Point defects in crystals that contain silicon and their gap between filled and empty levels, outward shift of the neighbours, defect formation energy and maximum shift of a host atom

The gap between filled and empty levels, outward shift of the neighbours, defect formation energy and maximum shift of a host atom in this table came from PBE calculations run in the unnamed plane-wave code, one for each of the 11 point defects in crystals that contain silicon.

| crystal | crystal structure | defect | gap between filled and empty levels (eV) | mean outward shift of neighbours (Å) | defect formation energy (eV) | max. shift of a host atom (Å) |
|---|---|---|---|---|---|---|
| ZnHgSiSe4 | I-4 | Si-on-Se antisite, cell of 35 atoms | 0.973 | -0.06 | 2.11 | 0.9 |
| Si2GeN4 | Imma | Si vacancy (6-fold site), cell of 27 atoms | 1.625 | 0.37 | 8.12 | 0.6 |
| SiGe11 | Cm | Ge vacancy (site 5 of 11), cell of 23 atoms | 0.000 | -0.11 | 2.61 | 0.4 |
| SiC | P6_3mc | Si vacancy (site 2 of 2), cell of 31 atoms | 0.372 | 0.26 | 6.23 | 0.3 |
| SiGeSn2O8 | Cmm2 | Si-on-Sn antisite (site 2 of 2), cell of 24 atoms | 1.033 | -0.17 | -1.76 | 0.2 |
| ZnSiO3 | R-3 | Si-on-Zn antisite, cell of 40 atoms | 1.270 | -0.07 | 2.30 | 0.2 |
| Mg2SiGeO6 | R3 | Mg-on-Ge antisite, cell of 40 atoms | 0.000 | 0.12 | 2.35 | 0.2 |
| Ge2SiN4 | R3m | Ge vacancy (6-fold site), cell of 27 atoms | 0.000 | 0.12 | 6.66 | 0.2 |
| TiPtSi | Pnma | Ti-on-Pt antisite, cell of 24 atoms | 0.000 | -0.01 | 1.30 | 0.1 |
| SiGe | wurtzite | Ge-on-Si antisite, cell of 36 atoms | 0.344 | 0.04 | 0.06 | 0.0 |
| Si3Ge2SnN8 | Pm | N vacancy (site 8 of 8), cell of 27 atoms | 0.000 | 0.01 | 4.99 | 0.0 |

The Si vacancy in Si2GeN4 stood out with the highest defect formation energy of the set, 8.12 eV, and the Si-on-Sn antisite in SiGeSn2O8 with the lowest defect formation energy, -1.76 eV. As a tendency rather than a strict rule, the crystals with the higher defect formation energies also had the larger outward shifts of the neighbours. The Ge vacancy in SiGe11 and the Ge-on-Si antisite in SiGe were among the cases that broke the trend. With 2.61 eV, the Ge vacancy in SiGe11 had a defect formation energy that was higher than the 0.06 eV of the Ge-on-Si antisite in SiGe, and still its outward shift of the neighbours of -0.11 Å was smaller than the 0.04 Å of the Ge-on-Si antisite in SiGe. When we split the table, the 3 crystals that contain nitrogen averaged a defect formation energy of 6.59 eV and the rest one of 1.90 eV. The defect energies were for neutral defects, with atoms exchanged with the pure elements.